# A table of mean nearest-neighbour distance and formation energy for crystals of space group R-3m

The table below lists the mean nearest-neighbour distance and formation energy of 14 crystals of space group R-3m, all calculated with PBEsol in VASP 6.6.1.

<table>
<tr><th>crystal</th><th>mean nearest-neighbour distance (Å)</th><th>formation energy (eV/atom)</th></tr>
<tr><td>ZnPb3Te4</td><td>3.09</td><td>-0.2903</td></tr>
<tr><td>Al2Co2Ag</td><td>2.50</td><td>-0.0280</td></tr>
<tr><td>MgSc</td><td>3.19</td><td>0.0252</td></tr>
<tr><td>Zn4CdFeAu2</td><td>2.61</td><td>-0.0291</td></tr>
<tr><td>AgAuCl2</td><td>2.72</td><td>-0.0865</td></tr>
<tr><td>ZrTiO4</td><td>2.09</td><td>-3.1905</td></tr>
<tr><td>Ag4Te3</td><td>2.84</td><td>0.0198</td></tr>
<tr><td>Ta6Co7</td><td>2.50</td><td>-0.2776</td></tr>
<tr><td>Mn2SeO</td><td>2.29</td><td>-0.6213</td></tr>
<tr><td>KPt2S3</td><td>2.49</td><td>-0.7120</td></tr>
<tr><td>Ge5TeSe2S2</td><td>2.75</td><td>-0.2051</td></tr>
<tr><td>NiIr</td><td>2.56</td><td>0.0284</td></tr>
<tr><td>Bi2P2Te3</td><td>2.88</td><td>0.1184</td></tr>
<tr><td>TiNbH4</td><td>1.91</td><td>-0.4699</td></tr>
</table>

Broadly speaking, the crystals with a larger mean nearest-neighbour distance are also those with a higher formation energy, though the link is a tendency rather than a rule. A case that runs against it is ZnPb3Te4, whose mean nearest-neighbour distance of 3.09 Å exceeds the 2.56 Å of NiIr, while its formation energy of -0.2903 eV/atom is lower than the value for NiIr, 0.0284 eV/atom. The mean nearest-neighbour distance is largest for MgSc, at 3.19 Å, and smallest for TiNbH4, at 1.91 Å.